We consider here 8 crystals of the NiAs type that contain sulfur, whose density of states near the Fermi level and lattice parameter c were computed with LDA in SIESTA and are listed in the table that follows.

| crystal | DOS within 0.2 eV of the Fermi level (states/eV per atom) | c (Å) |
|---|---|---|
| CuS | 0.67 | 5.15 |
| SnS | 0.20 | 7.29 |
| VS | 0.68 | 6.03 |
| HgS | 0.18 | 6.49 |
| TaS | 0.58 | 6.60 |
| SbS | 0.43 | 7.95 |
| NbS | 0.64 | 6.57 |
| BS | 0.19 | 5.37 |

Within this table, the density of states near the Fermi level and the lattice parameter c show no clear relation to one another. The lattice parameter c ranges from 5.15 Å for CuS to 7.95 Å for SbS. In the series VS 6.03 Å, NbS 6.57 Å, TaS 6.60 Å, only one element changes, moving down a group of the periodic table, and the lattice parameter c rises at each step.